Crystals of space group P3m1: elastic constant C11, elastic constant C12, maximum zone-centre phonon frequency without LO shift and formation energy

Below are 11 crystals of space group P3m1 with their elastic constant C11, elastic constant C12, maximum zone-centre phonon frequency without LO shift and formation energy. I computed every value in MACE 0.3.16 at the MACE-MPA-0 level.

```
crystal,C11 (GPa),C12 (GPa),"max. phonon at Γ, no LO shift (cm⁻¹)",formation energy (eV/atom)
AlB2Sb2P,71.87,20.9,589,0.22
CuAgSnBi,72.40,46.6,149,0.05
Zr2NbSiC4,202.81,131.4,579,-0.02
Ga3As2P,128.93,46.5,343,-0.37
LiInTe2,39.04,20.1,374,-0.60
Sc4AlGaAs6,79.00,46.6,316,-0.70
Zn7HgS8,105.34,52.5,307,-0.72
Sr3GeSe,41.05,28.3,180,-0.87
Zn3CuO4,178.22,116.6,491,-1.30
ScAl5N6,341.80,125.0,797,-1.43
LaErO3,182.19,137.5,477,-3.62
```

I see a tendency for crystals with a higher elastic constant C12 to have a higher elastic constant C11 too, with some exceptions. Against this tendency, the elastic constant C11 of LaErO3 (182.19 GPa) is lower than that of ScAl5N6 (341.80 GPa), although LaErO3 has a higher elastic constant C12 (137.5 GPa against 125.0 GPa). The elastic constant C11 is highest for ScAl5N6, at 341.80 GPa, and lowest for LiInTe2, at 39.04 GPa.